## Summary of mean nearest-neighbour distance and minimum direct gap for single layers that contain sulfur

The table below gives the calculated mean nearest-neighbour distance and minimum direct gap of 13 single layers that contain sulfur, obtained with PBE in CP2K 2026.2.

\begin{tabular}{lrr}
\hline
crystal & mean nearest-neighbour distance (Å) & minimum direct gap (eV) \\
\hline
Sb2Te2S & 2.977 & 1.01 \\
In4Te2SeS & 2.741 & 0.98 \\
InGe2SbS5 & 2.673 & 0.91 \\
InSbS3 & 2.666 & 1.47 \\
Zr4TeSe4S3 & 2.637 & 0.43 \\
Sb2As2Te2SeS3 & 2.562 & 1.00 \\
InS & 2.559 & 1.69 \\
Pt2SnTeSe3S2 & 2.510 & 1.38 \\
TiSnSeS3 & 2.504 & 0.85 \\
HfPtS4 & 2.457 & 1.15 \\
W2MoSe3S3 & 2.456 & 1.62 \\
W3Se2S4 & 2.443 & 1.78 \\
NbGaSe2S2 & 2.408 & 0.19 \\
\hline
\end{tabular}

Of these crystals, Sb2Te2S has the largest mean nearest-neighbour distance, at 2.977 Å, whilst NbGaSe2S2 has the smallest mean nearest-neighbour distance, at 2.408 Å. Across these crystals, the minimum direct gap shows no clear trend with the mean nearest-neighbour distance. For Sb2As2Te2SeS3 and InS the mean nearest-neighbour distance is almost equal (2.562 Å, 2.559 Å), whereas the minimum direct gap is 1.00 eV for one and 1.69 eV for the other.